**Results for films that contain tin: electron affinity, band gap and ionisation energy**

We calculated electron affinity, band gap and ionisation energy for 13 films that contain tin with PBE in CP2K 2026.2, and the results are collected in the table below. We did not relax the structures in this step. That had already been done with PBEsol.

```
crystal            crystal structure                     film  electron affinity (eV)  band gap (eV)  ionisation energy (eV)
MgSnS2(001)                        –  10 Å, Sn at the surface                   3.595           0.69                   4.288
Si3Ge2Sn(010)                   Imm2          6.0 Å, H-capped                   3.242           1.08                   4.324
Si2Ge3Sn(010)                   Imm2          6.1 Å, H-capped                   3.349           1.00                   4.347
Si3Sn(010)                      Fmm2         14.4 Å, H-capped                   3.822           0.56                   4.385
Si2GeSn(11-20)                   R3m          8.1 Å, H-capped                   3.454           1.13                   4.583
SnC(11-20)                  wurtzite          7.1 Å, H-capped                   1.715           2.87                   4.583
SnPbTeSe(11-20)                  R3m                    4.4 Å                   3.498           1.11                   4.603
Ge4SnTe4Se(11-20)                R3m                    8.4 Å                   3.978           0.63                   4.606
Ge2SnTe2Se(11-20)               P3m1                    8.3 Å                   3.981           0.66                   4.645
GeSnN2(010)                     Ima2                    7.7 Å                   3.352           1.31                   4.665
CdSnO3(001)                     Pnma                   11.0 Å                   5.894           0.68                   6.574
Ti2GeSnO8(001)                  Immm                    9.8 Å                   5.852           1.26                   7.113
ZnSnO3(001)                        –   12 Å, O at the surface                   6.363           1.58                   7.947
```

Of all the crystals listed, ZnSnO3(001) has the largest electron affinity (6.363 eV) and SnC(11-20) the smallest (1.715 eV). Sorting by ionisation energy mostly sorts by electron affinity as well: crystals with a higher ionisation energy generally show a larger electron affinity. The trend breaks for SnC(11-20) and MgSnS2(001). With 4.583 eV against 4.288 eV, the ionisation energy of SnC(11-20) is higher, while its electron affinity of 1.715 eV is smaller than the 3.595 eV of MgSnS2(001).